Lattice parameter a and density results for crystals with the half-Heusler structure

All values in this table were calculated with r2SCAN, using VASP 6.6.1. It covers the lattice parameter a and density of 20 crystals with the half-Heusler structure.

| crystal | a (Å) | density (g/cm³) |
|---|---|---|
| LiMgAs | 6.16 | 3.021 |
| CaBrCl | 6.93 | 3.106 |
| NaScSn | 6.74 | 4.042 |
| YOF | 5.38 | 5.277 |
| CeSO | 6.08 | 5.567 |
| ScInSn | 6.88 | 5.675 |
| ZrNF | 5.18 | 5.934 |
| CeTeO | 6.70 | 6.256 |
| CeSeO | 6.29 | 6.274 |
| YInPd | 6.65 | 7.009 |
| MgAgBi | 6.67 | 7.641 |
| ScAuGe | 6.24 | 8.605 |
| LiTlC | 5.55 | 8.666 |
| YAuSn | 6.70 | 8.939 |
| HfCoSi | 5.75 | 9.295 |
| ZrIrSb | 6.33 | 10.604 |
| NbInPt | 6.24 | 11.015 |
| PtSiPb | 6.33 | 11.262 |
| InTlPt | 6.53 | 12.264 |
| TaIrSn | 6.20 | 13.720 |

The density ranged from 3.021 g/cm³ for LiMgAs to 13.720 g/cm³ for TaIrSn. The density did not follow the lattice parameter a in any evident way.

A pair with almost equal lattice parameter a but distinct density was CeSeO and PtSiPb: 6.29 Å and 6.33 Å, against 6.274 g/cm³ and 11.262 g/cm³. Of the entries, 3 contain platinum. Their mean density was 11.514 g/cm³, against 7.037 g/cm³ for the others. The density showed no steady direction down the group: CeSO 5.567 g/cm³, CeSeO 6.274 g/cm³, CeTeO 6.256 g/cm³.